Calculations with PBE in VASP 6.6.1 have given us the defect formation energy, maximum shift of a host atom and outward shift of the neighbours of 14 carbon vacancies in crystals that contain carbon, which are set out in the table below.

| crystal | crystal structure | defect | defect formation energy (eV) | max. shift of a host atom (Å) | mean outward shift of neighbours (Å) |
|---|---|---|---|---|---|
| Si4GeSn2C5 | P3m1 | C vacancy (site 2 of 5), cell of 35 atoms | 3.0 | 1.3 | -0.2 |
| Si5Ge2SnC4 | P3m1 | C vacancy (site 3 of 4), cell of 35 atoms | 1.9 | 1.1 | -0.2 |
| CaMgC4 | Cm | C vacancy (site 4 of 4), cell of 23 atoms | 2.7 | 0.8 | -0.8 |
| Si3SnC4 | P-43m | C vacancy, cell of 31 atoms | 2.6 | 0.5 | 0.0 |
| TaC | P6_3mc | C vacancy (site 2 of 2), cell of 31 atoms | 1.4 | 0.2 | -0.2 |
| YNbC2 | R-3m | C vacancy, cell of 27 atoms | 0.1 | 0.2 | 0.1 |
| LiBC5 | Amm2 | C vacancy (site 3 of 3), cell of 27 atoms | 5.5 | 0.2 | 0.0 |
| Si5SnC6 | P31m | C vacancy (site 2 of 3), cell of 35 atoms | 3.5 | 0.2 | 0.0 |
| TiVC2 | R-3m | C vacancy, cell of 27 atoms | 0.0 | 0.1 | 0.1 |
| ZrNbC2 | R-3m | C vacancy, cell of 27 atoms | 0.5 | 0.1 | 0.1 |
| ZrHf3C3N | Pmmm | C vacancy (next to 6 Hf), cell of 31 atoms | 1.8 | 0.1 | 0.1 |
| ZrTa4C5 | C2/m | C vacancy (next to 6 Ta), cell of 29 atoms | 0.5 | 0.1 | 0.1 |
| TiNbCN | P4/mmm | C vacancy, cell of 31 atoms | 0.3 | 0.1 | 0.1 |
| Zr2Hf2CN3 | R-3m | C vacancy, cell of 31 atoms | 1.7 | 0.1 | 0.1 |

As the defect formation energy becomes higher, the outward shift of the neighbours generally becomes smaller, though a few crystals may depart from this pattern. The comparison between the C vacancy in Si3SnC4 and the C vacancy in TaC runs the other way. Although the defect formation energy of the C vacancy in Si3SnC4 is higher, at 2.6 eV against 1.4 eV, its outward shift of the neighbours is larger, at 0.0 Å against -0.2 Å.